**Potassium-doped crystals and their calculated change in volume per atom, distance to the site's neighbours and maximum gap near the Fermi level**

In a series of VASP 6.6.1 calculations with PBEsol, the change in volume per atom, distance to the site's neighbours and maximum gap near the Fermi level were determined for 15 potassium-doped crystals, and the table summarizes the outcome.

```
crystal      crystal structure                                                            defect  change in volume (%)  mean distance to neighbours (Å)  max. gap near the Fermi level (eV)
SrO                  rock salt                                         K-doped, cell of 32 atoms                  0.61                           2.6917                                 3.3
AgCl                 rock salt                                         K-doped, cell of 32 atoms                  2.69                           2.9180                                 0.9
Cs2LiIrC6N6              Fm-3m                                         K-doped, cell of 32 atoms                 -0.30                           3.8136                                 5.1
BaTiO3                    Amm2                                         K-doped, cell of 30 atoms                 -0.78                           2.8434                                 2.1
CsHSO4                  P2_1/c                                         K-doped, cell of 28 atoms                 -3.28                           3.2071                                 5.6
NaF                  rock salt                                         K-doped, cell of 32 atoms                  3.57                           2.4741                                 6.1
CsH                  rock salt                                         K-doped, cell of 54 atoms                 -1.09                           2.9642                                 2.1
BaSnO3        cubic perovskite                                         K-doped, cell of 35 atoms                 -0.19                           2.9771                                 0.7
RbMgH3        cubic perovskite                                         K-doped, cell of 40 atoms                 -0.80                           2.8459                                 2.1
CaCd2P2                  P-3m1                                         K-doped, cell of 30 atoms                  1.51                           3.0775                                 0.9
RbYS2                     R-3m                                         K-doped, cell of 28 atoms                 -0.65                           3.2449                                 2.2
SrPb3Se2S2                R-3m                                         K-doped, cell of 32 atoms                 -0.33                           3.1725                                 0.6
RbCaF3        cubic perovskite                                         K-doped, cell of 35 atoms                 -0.28                           3.1221                                 6.4
SrSe                    I4/mmm  K-doped, +3% biaxial strain in the (001) plane, cell of 32 atoms                  0.21                           3.2553                                 2.2
SrH2                      Pnma                                         K-doped, cell of 24 atoms                 -1.09                           2.7737                                 1.7
```

Across this table, the maximum gap near the Fermi level and the distance to the site's neighbours show no clear relation to each other. The mean maximum gap near the Fermi level amounts to 4.3 eV among the 3 crystals that contain caesium and to 2.4 eV among the remaining ones.